Density, minimum direct gap and volume per atom in a set of crystals of space group R-3m

Here I report calculated density, minimum direct gap and volume per atom for 15 crystals of space group R-3m. All values come from optB88-vdW calculations carried out in SIESTA 5.4.2.

| crystal | density (g/cm³) | minimum direct gap (eV) | volume per atom (Å³) |
|---|---|---|---|
| Bi2SeO2 | 8.5 | 1.4 | 20.6 |
| Bi2SO2 | 8.1 | 1.6 | 19.7 |
| Bi4Te5Se | 7.3 | 0.3 | 35.1 |
| LuAgF4 | 6.8 | 2.3 | 14.6 |
| ScInN2 | 6.3 | 2.2 | 12.4 |
| HgCl2 | 5.7 | 2.3 | 26.4 |
| AgSbF4 | 5.4 | 2.6 | 15.6 |
| RbLaO2 | 5.4 | 3.5 | 19.8 |
| MgZnO2 | 5.1 | 2.9 | 9.8 |
| BaSrF4 | 4.7 | 6.6 | 17.9 |
| Sr2BrN | 4.6 | 2.1 | 24.5 |
| RbLaS2 | 3.9 | 2.7 | 30.8 |
| RbYS2 | 3.6 | 2.9 | 27.2 |
| RbScS2 | 3.3 | 2.4 | 24.3 |
| MgCl2 | 2.3 | 5.5 | 22.5 |

Across the table, the density and the minimum direct gap broadly move in opposite directions. An exception is found for RbLaO2 and RbScS2: the density of RbLaO2 is higher (5.4 g/cm³ against 3.3 g/cm³), yet its minimum direct gap is larger (3.5 eV against 2.4 eV). At the upper end of the minimum direct gap values lies BaSrF4 with 6.6 eV. At the lower end lies Bi4Te5Se with 0.3 eV. The minimum direct gap neither rises nor falls steadily in the series RbScS2 2.4 eV, RbYS2 2.9 eV, RbLaS2 2.7 eV.